### Calculated band gap, ionisation energy and electron affinity for films that contain arsenic

Listed here are 10 films that contain arsenic together with their band gap, ionisation energy and electron affinity, each obtained from a PBE calculation in VASP. All structures were first relaxed with r2SCAN, and the properties were then calculated on those geometries.

| crystal | crystal structure | film | band gap (eV) | ionisation energy (eV) | electron affinity (eV) |
|---|---|---|---|---|---|
| AlIn2As3(100) | I-4m2 | 6.3 Å | 0.37 | 4.98 | 4.606 |
| CdGeAs2(110) | I-42d | 12.6 Å | 0.67 | 4.98 | 4.310 |
| InAs(110) | zinc blende | 12.9 Å | 0.57 | 4.84 | 4.270 |
| Ga3In3Sb2As4(010) | Cm | 19.2 Å | 0.27 | 4.51 | 4.234 |
| AlGaAsP(010) | Cm | 11.8 Å | 1.09 | 5.29 | 4.203 |
| In3SbAsP(100) | Imm2 | 10.9 Å | 0.49 | 4.63 | 4.139 |
| Al2GaAs3(010) | Imm2 | 12.1 Å | 1.07 | 5.14 | 4.076 |
| GaAs(10-10) | wurtzite | 13.7 Å | 0.84 | 4.83 | 3.993 |
| AlGa4As5(100) | Imm2 | 8.1 Å | 1.08 | 5.02 | 3.945 |
| Tl3AsSe2S(010) | Cm | 14.4 Å | 1.10 | 4.57 | 3.472 |

Of the crystals in the table, Tl3AsSe2S(010) has the largest band gap, at 1.10 eV, and Ga3In3Sb2As4(010) has the smallest, at 0.27 eV. On the whole, the electron affinity runs against the band gap. Where the band gap is larger, the electron affinity is usually smaller. Not every pair follows it, however. For AlGaAsP(010) the band gap is 1.09 eV and for GaAs(10-10) it is 0.84 eV, so AlGaAsP(010) has the larger band gap, but its electron affinity of 4.203 eV is larger than the 3.993 eV found for GaAs(10-10). CdGeAs2(110) is also an exception when set beside Ga3In3Sb2As4(010), because its band gap of 0.67 eV is larger than the 0.27 eV of Ga3In3Sb2As4(010) while its electron affinity of 4.310 eV is larger than the 4.234 eV of Ga3In3Sb2As4(010). Averaged over the 4 crystals that contain indium, the band gap is 0.42 eV, against 0.98 eV for the rest.